The birefringence and lattice parameter a given here for 7 crystals of space group P-62m that contain fluorine are calculated values, obtained with r2SCAN in the unnamed code.

| crystal | birefringence, extraordinary less ordinary index | a (Å) |
|---|---|---|
| ThNa2F6 | 0.0460 | 5.95 |
| CaF2 | -0.0144 | 6.01 |
| SrF2 | -0.0115 | 6.38 |
| ThK2F6 | 0.0365 | 6.56 |
| BaF2 | -0.0127 | 6.81 |
| ThRb2F6 | 0.0300 | 6.85 |
| ThCs2F6 | 0.0238 | 7.21 |

Within this set, the lattice parameter a gives no clear indication of the birefringence. BaF2 and ThRb2F6 are nearly alike in lattice parameter a (6.81 Å and 6.85 Å) yet differ clearly in birefringence (-0.0127 and 0.0300).